# Results for crystals that contain oxygen: mean nearest-neighbour distance, formation energy and band gap

Calculated values of mean nearest-neighbour distance, formation energy and band gap follow for 11 crystals that contain oxygen. Method: BLYP. Program: SIESTA. Mean atomic mass is not a calculated result. It follows from the formula.

```
crystal            structure  mean nearest-neighbour distance (Å)  mean atomic mass (u)  formation energy (eV/atom)  band gap (eV)
Si2GeSnO8                 P1                                1.720                    31                       -1.99          2.607
Nb2O5                   C2/c                                1.885                    38                       -2.93          2.310
NaLiTaNbO6                C2                                2.022                    40                       -2.77          3.653
Sr2TiSnO6             P4/mmm                                2.178                    44                       -2.79          1.974
Zn5CdO6                   Cm                                2.039                    45                       -1.51          0.638
ScTaO4                  P2/c                                1.978                    48                       -3.52          3.864
Ba2ZrTiO6              Fm-3m                                2.224                    51                       -3.52          2.220
Hf3TiO8                 Amm2                                2.015                    59                       -3.59          2.640
PbTiO3      cubic perovskite                                2.172                    61                       -2.47          1.747
HfTi2Pb3O9              Cmmm                                2.143                    69                       -2.54          2.205
IrO2                  rutile                                1.997                    75                       -0.98          0.000
```

The smallest band gap is that of IrO2, 0.000 eV. The largest is that of ScTaO4, 3.864 eV. As a rule, though with exceptions, a crystal with a higher formation energy here has a smaller band gap. Not every pair follows the tendency. Si2GeSnO8 has a higher formation energy than Sr2TiSnO6 (-1.99 eV/atom and -2.79 eV/atom), but its band gap is larger (2.607 eV and 1.974 eV). For NaLiTaNbO6 and Sr2TiSnO6 the formation energy is nearly equal, -2.77 eV/atom against -2.79 eV/atom, whilst the band gap is 3.653 eV against 1.974 eV.